Screening of nitrogen-doped crystals by maximum gap near the Fermi level, change in volume per atom and substitution energy

Here are 9 nitrogen-doped crystals with their maximum gap near the Fermi level, change in volume per atom and substitution energy. Every value was computed with PBEsol, and the runs were done in VASP 6.6.1.

\begin{tabular}{lrrrrr}
\hline
crystal & crystal structure & defect & max. gap near the Fermi level (eV) & change in volume (\%) & substitution energy (eV) \\
\hline
SiO2 & I-42d & N-doped, cell of 24 atoms & 4.1 & 1.252 & 5.34 \\
MgZnCdO3 & Cm & N-doped, cell of 24 atoms & 0.4 & 0.562 & 5.40 \\
La2O3 & C2/m & N-doped, −1\% biaxial strain in the (11-20) plane, cell of 30 atoms & 2.5 & 0.511 & 5.35 \\
SnO2 & rutile & N-doped, +2\% biaxial strain in the (001) plane, cell of 24 atoms & 0.8 & 0.475 & 4.49 \\
Si5SnC6 & R3 & N-doped, cell of 48 atoms & 2.3 & -0.183 & 0.31 \\
SiC & wurtzite & N-doped, cell of 36 atoms & 2.2 & -0.403 & 0.11 \\
NiO & R-3m & N-doped, cell of 28 atoms & 0.3 & -0.691 & 2.38 \\
ZnGaPS & R3m & N-doped, cell of 28 atoms & 1.5 & -3.604 & 2.32 \\
AlGa2InP4 & P-4m2 & N-doped, cell of 32 atoms & 0.7 & -3.672 & 0.26 \\
\hline
\end{tabular}

As a rule, though not without exceptions, a crystal with a larger change in volume per atom in this table also has a higher substitution energy. Compare N-doped Si5SnC6 with N-doped NiO: the change in volume per atom is larger for N-doped Si5SnC6 (-0.183 % against -0.691 %), while the substitution energy is lower (0.31 eV against 2.38 eV).

The mean change in volume per atom is 0.422 % among the 5 crystals that contain oxygen and -1.966 % among the rest. N-doped SiO2 stands out with the largest change in volume per atom in the table (1.252 %), and N-doped AlGa2InP4 has the smallest change in volume per atom (-3.672 %). The defects are neutral, and their energies refer to atoms exchanged with the pure elements.